# Results for crystals that contain gallium: longitudinal speed of sound, elastic constant C12, elastic constant C13 and Young's modulus

Below are calculated longitudinal speed of sound, elastic constant C12, elastic constant C13 and Young's modulus for 13 crystals that contain gallium. The values come from PBE calculations run in the unnamed plane-wave code.

```
crystal             longitudinal speed of sound (km/s)  C12 (GPa)  C13 (GPa)  Young's modulus (GPa)
Sc3GaN4 (I4/mmm)                                 8.789     111.66        128                  329.2
ScGaAu2O4 (P-3m1)                                4.776      79.41        100                  127.5
Y2Sc3GaN6 (R3)                                   6.671     152.21         98                  132.8
GaPb2SbO6 (P4/mmm)                               5.186      93.96         93                  185.9
GaCuO2 (P6_3/mmc)                                6.150      79.44         93                  155.9
Sc3GaN4 (R-3m)                                   8.462     119.64         89                  286.2
ScAlGaBiO6 (R3)                                  6.009     136.51         70                  182.4
GaIn3O6 (R-3)                                    5.563     113.22         64                  154.8
ScGaAu2S4 (P-3m1)                                3.937      32.64         51                   56.3
Ga3As2P (I-4m2)                                  5.120      20.63         45                  108.0
Al5GaAs6 (P31m)                                  5.538      43.86         30                   97.5
GaInSb2 (P-4m2)                                  3.628      17.38         29                   57.5
Ga7Sb3AsP3 (R3)                                  4.742      33.04         26                   94.8
```

- Where the Young's modulus is higher, the longitudinal speed of sound is usually higher too.
- GaPb2SbO6 has a higher Young's modulus than Y2Sc3GaN6, 185.9 GPa against 132.8 GPa, but a lower longitudinal speed of sound, 5.186 km/s against 6.671 km/s. This runs against the trend.
- In the table, ScGaAu2S4 has the lowest Young's modulus, 56.3 GPa, and Sc3GaN4 (I4/mmm) the highest, 329.2 GPa.
- Crystals that contain nitrogen, 3 in total, average 249.4 GPa in Young's modulus. The remaining crystals average 122.1 GPa.